Below are calculated values of the mean nearest-neighbour distance, density and maximum atomic spin moment for 9 crystals of space group P4/mmm, obtained with SCAN in VASP.

```
crystal   mean nearest-neighbour distance (Å)  density (g/cm³)  max. spin moment of an atom (μB)
NiPt                                     2.60             16.5                              0.97
FeCo3                                    2.45              8.9                              2.77
FeNi                                     2.49              8.7                              2.87
Co2Ni9Pt                                 2.45             10.7                              2.00
Mn2Ni9Pt                                 2.50             10.3                              3.64
ZrVN2                                    2.22              6.4                              1.95
Fe2Ni9Pt                                 2.46             10.5                              3.13
MnIr                                     2.61             15.9                              2.98
Sr2CrWO6                                 2.08              7.0                              2.66
```

At one end of the range sits MnIr, whose mean nearest-neighbour distance is 2.61 Å, and at the other end sits Sr2CrWO6, with 2.08 Å. As a rule, though not in every case, the crystals with a higher density are also those with a larger mean nearest-neighbour distance. Co2Ni9Pt and FeNi run against this tendency. Although the density of Co2Ni9Pt is higher, 10.7 g/cm³ as against 8.7 g/cm³, its mean nearest-neighbour distance (2.45 Å) is smaller than that of FeNi (2.49 Å).